The values of energy above the bulk, minimum direct gap, mean nearest-neighbour distance and layer spacing in this table are calculated, not measured. They come from PBE+D3(BJ) runs in the unnamed code for 10 sheets that contain tellurium.

```
crystal	form	energy above the bulk (J/m²)	minimum direct gap (eV)	mean nearest-neighbour distance (Å)	layer spacing (Å)
Al2GaInTeSe3	2 layers	0.29	1.561	2.4976	8.27
In3TeSeS	2 layers	0.29	1.079	2.6442	8.53
In6Te2Se3S	2 layers	0.31	1.069	2.6571	8.48
As2Te3	4 layers	0.64	0.500	2.7446	7.00
BiSbTeSe2	3 layers	0.43	0.492	2.9040	9.64
Bi2Sb2Te5S	2 layers	0.41	0.512	2.9364	10.04
Bi3Sb3Te5Se4	2 layers	0.42	0.475	2.9580	9.90
Bi5SbTe8Se	2 layers	0.43	0.556	3.0570	10.10
BiSbTe3	3 layers	0.47	0.355	3.0580	10.10
Bi2Te3	3 layers	0.45	0.472	3.0991	10.14
```

The minimum direct gap tends to fall as the mean nearest-neighbour distance rises. Some crystals do not follow this. Bi5SbTe8Se and BiSbTeSe2 do not fit the tendency. The mean nearest-neighbour distance is 3.0570 Å for Bi5SbTe8Se and 2.9040 Å for BiSbTeSe2. The minimum direct gap is 0.556 eV for Bi5SbTe8Se and 0.492 eV for BiSbTeSe2, so the minimum direct gap of Bi5SbTe8Se is larger.